The table lists elastic constant C13 and density for 9 crystals that contain selenium, calculated with PET-OMat-S+D3(BJ) in UPET 0.3.1.

\begin{tabular}{lrrr}
\hline
crystal & structure & C13 (GPa) & density (g/cm³) \\
\hline
Cu2SnPbSe4 & I-4 & 43.20 & 6.0 \\
Cd5Te4Se & I-4 & 36.97 & 5.7 \\
Bi3Te2Se & P3m1 & 29.63 & 8.2 \\
Hg3Te2Se & P3m1 & 28.12 & 7.8 \\
MoTeSe & P-6m2 & 19.63 & 7.7 \\
In2Se2S & P-3m1 & 18.78 & 5.7 \\
TiSn2Se5S & P3m1 & 16.57 & 5.5 \\
Ga4Te3Se & P3m1 & 11.70 & 5.4 \\
Ga4Te2SeS & P3m1 & 9.43 & 5.1 \\
\hline
\end{tabular}

The density is highest for Bi3Te2Se, at 8.2 g/cm³, and lowest for Ga4Te2SeS, at 5.1 g/cm³. Crystals with a higher elastic constant C13 mostly have a higher density as well. The trend fails for Cd5Te4Se against MoTeSe. Elastic constant C13: 36.97 GPa and 19.63 GPa. Density: 5.7 g/cm³ and 7.7 g/cm³. So Cd5Te4Se has the higher elastic constant C13, yet its density is lower. The 3 crystals that contain sulfur have a mean density of 5.4 g/cm³, the others one of 6.8 g/cm³.